Formation energy, density and volume per atom of crystals that contain iron

The table below lists the formation energy, density and volume per atom of 11 crystals that contain iron, all of which I calculated with LAK in VASP 6.6.1.

| crystal | formation energy (eV/atom) | density (g/cm³) | volume per atom (Å³) |
|---|---|---|---|
| Zr6FeS2 (P-62m) | -0.6018 | 6.45 | 19.1 |
| Y3Sc3FeSbP (Pm) | -0.5037 | 4.79 | 23.5 |
| Zr6FeTeS (P-6) | -0.4914 | 6.86 | 20.5 |
| Zr6FeTe2 (P-62m) | -0.3910 | 7.21 | 22.0 |
| TaAlFe2 (Heusler) | -0.0994 | 10.15 | 13.1 |
| Fe2PtSn (F-43m) | -0.0585 | 11.28 | 15.7 |
| FeNiSi4 (P4/mmm) | -0.0463 | 4.83 | 13.0 |
| NbAlFe2 (Heusler) | -0.0359 | 7.32 | 13.1 |
| FeSi (P2_13) | 0.0330 | 6.39 | 10.9 |
| FeSi (CsCl type) | 0.0486 | 6.74 | 10.3 |
| Hf3Fe6Sn2C (P-3m1) | 0.6823 | 11.04 | 14.0 |

I see a general tendency for the formation energy to be lower in crystals whose volume per atom is larger. Hf3Fe6Sn2C has a larger volume per atom than FeNiSi4 (14.0 Å³ against 13.0 Å³), yet its formation energy is higher: 0.6823 eV/atom against -0.0463 eV/atom. No crystal here exceeds the formation energy of Hf3Fe6Sn2C, which is 0.6823 eV/atom, and none falls below that of Zr6FeS2, which is -0.6018 eV/atom. Among the crystals that contain zirconium, 3 in all, the formation energy averages -0.4947 eV/atom. The remaining crystals average 0.0025 eV/atom.